**Overview of the calculated bulk modulus, maximum zone-centre phonon frequency without LO shift and shear modulus of crystals that contain silicon**

Listed below are the bulk modulus, maximum zone-centre phonon frequency without LO shift and shear modulus of 13 crystals that contain silicon, as calculated with PBEsol in the unnamed code. It should be kept in mind that such calculations do not establish whether each of these crystals can be synthesized. Some are known only as computed structures.

```
crystal            bulk modulus (GPa)  max. phonon at Γ, no LO shift (cm⁻¹)  shear modulus (GPa)
Si2SnO6 (C2)                    28.98                               1052.42                 22.2
Ga4SiSnO10 (Amm2)              188.29                                847.16                 71.8
Mg2SiGeSe6 (R3)                 63.95                                339.05                 26.7
HfTi2WSi4 (Pmm2)               157.61                                416.91                 73.1
Ba2TiSiO6 (Fm-3m)              192.53                                712.41                124.7
TiNbSiGe (Cmm2)                150.54                                382.61                 67.0
LaAuSi (P6_3mc)                 94.52                                287.98                 43.0
CoPtSiGe (Pmn2_1)              186.26                                462.92                 88.0
WMoSiGe (Pmm2)                 213.03                                397.46                107.4
ScGaSiGeO7 (P1)                147.99                               1045.35                 62.5
ZrPtSi (Pnma)                  199.95                                384.30                111.1
SiGePb (C2/m)                   53.60                                403.34                 28.0
TiNbSi3Ge (C2)                 162.73                                402.30                125.2
```

The highest maximum zone-centre phonon frequency without LO shift in the table is found for Si2SnO6 (1052.42 cm⁻¹), and the lowest maximum zone-centre phonon frequency without LO shift for LaAuSi (287.98 cm⁻¹). When the crystals are compared by maximum zone-centre phonon frequency without LO shift, no consistent pattern in the bulk modulus emerges.

Averaged over the 4 crystals that contain oxygen, the maximum zone-centre phonon frequency without LO shift is 914.34 cm⁻¹. For the other crystals, the average is 386.32 cm⁻¹. Nearly matching maximum zone-centre phonon frequencies without LO shift (403.34 cm⁻¹ and 402.30 cm⁻¹) are found for SiGePb and TiNbSi3Ge, yet their bulk moduli of 53.60 GPa and 162.73 GPa are clearly distinct.